# Table of Young's modulus and minimum optical phonon frequency for crystals that contain cadmium

Below are 6 crystals that contain cadmium with their Young's modulus and minimum optical phonon frequency, each calculated with PET-OMat-S using UPET.

```
crystal	Young's modulus (GPa)	min. optical phonon at Γ (cm⁻¹)
MgSc2V2Cd (Cmmm)	91	80.2
V2CdC2 (P4mm)	60	52.3
Zn2CdTe3 (Cm)	47	32.3
Mn3Cd2Te5 (R3m)	31	20.2
MnCd4Te4Se (R3m)	36	21.2
Cd3CoCu3Ag (P4mm)	72	64.0
```

Of all entries, MgSc2V2Cd has the highest minimum optical phonon frequency (80.2 cm⁻¹) and Mn3Cd2Te5 the lowest minimum optical phonon frequency (20.2 cm⁻¹). Sorting the crystals by minimum optical phonon frequency gives exactly the same order as sorting them by Young's modulus. The mean minimum optical phonon frequency is 24.6 cm⁻¹ for the 3 crystals that contain tellurium and 65.5 cm⁻¹ for all other entries.

These calculations say nothing about whether every crystal listed here can be made, and some are known only on paper.